For 12 crystals that contain silicon, the minimum direct gap and effective hole mass were calculated with GLLB-SC using GPAW 26.7.0, and the results are collected below. Before these calculations, all structures had been relaxed with HSE06. The mean atomic mass in the table is not a calculated result. It follows directly from the formula.

| crystal | mean atomic mass (u) | minimum direct gap (eV) | hole mass (mₑ) |
|---|---|---|---|
| SiGe (P-6m2) | 50.36 | 1.093 | 0.2 |
| HfSiO4 (I4_1/amd) | 45.10 | 9.065 | 2.4 |
| MgSiO3 (R-3) | 20.08 | 10.099 | 2.5 |
| Si3N4 (P31c) | 20.04 | 7.688 | 1.5 |
| SiC (P6_3mc) | 20.05 | 4.737 | 0.6 |
| Mg2SiSnAs4 (I-4) | 61.89 | 2.177 | 0.4 |
| SiSnPb2P4 (I-4) | 85.64 | 0.780 | 0.5 |
| CdSiP2 (I-42d) | 50.61 | 2.370 | 0.3 |
| Ca2SiO4 (I4/mmm) | 24.61 | 8.725 | 1.4 |
| Si3GeC2 (Cmc2_1) | 30.15 | 2.280 | 0.7 |
| Ca2SiSnP4 (I-4) | 43.86 | 2.973 | 0.5 |
| Cd2SiSnP4 (I-4) | 61.94 | 2.175 | 0.4 |

As a rule, the minimum direct gap and the effective hole mass go up together here, though not in every case. CdSiP2 does not fit this tendency. Its minimum direct gap is larger than that of SiSnPb2P4 (2.370 eV against 0.780 eV), yet its effective hole mass is smaller (0.3 mₑ against 0.5 mₑ).